The table lists the density, elastic constant C13 and Poisson's ratio of 7 crystals of space group P4mm, calculated with PET-MAD-S 1.6 in UPET.

| crystal | density (g/cm³) | C13 (GPa) | Poisson's ratio |
|---|---|---|---|
| NbCuPtRu | 12.7 | 128 | 0.398 |
| TiTaAlRu | 9.5 | 123 | 0.322 |
| Nb2CuAg | 9.0 | 103 | 0.409 |
| Ta2Mo2Si7Ge | 8.2 | 65 | 0.150 |
| NaSr2SiCl | 2.1 | 2 | 0.254 |
| NaSr2SiI | 2.8 | 1 | 0.256 |
| NaSr2SiBr | 2.4 | 0 | 0.246 |

As a tendency, a higher density goes with a higher elastic constant C13. A few crystals may depart from it. Compare NaSr2SiI with NaSr2SiCl: the density is higher for NaSr2SiI (2.8 g/cm³) than for NaSr2SiCl (2.1 g/cm³), while the elastic constant C13 of NaSr2SiI (1 GPa) is lower than that of NaSr2SiCl (2 GPa). This is an exception to the tendency. Along the series NaSr2SiCl 2.1 g/cm³, NaSr2SiBr 2.4 g/cm³, NaSr2SiI 2.8 g/cm³, where one element moves down its group, the density rises at each step.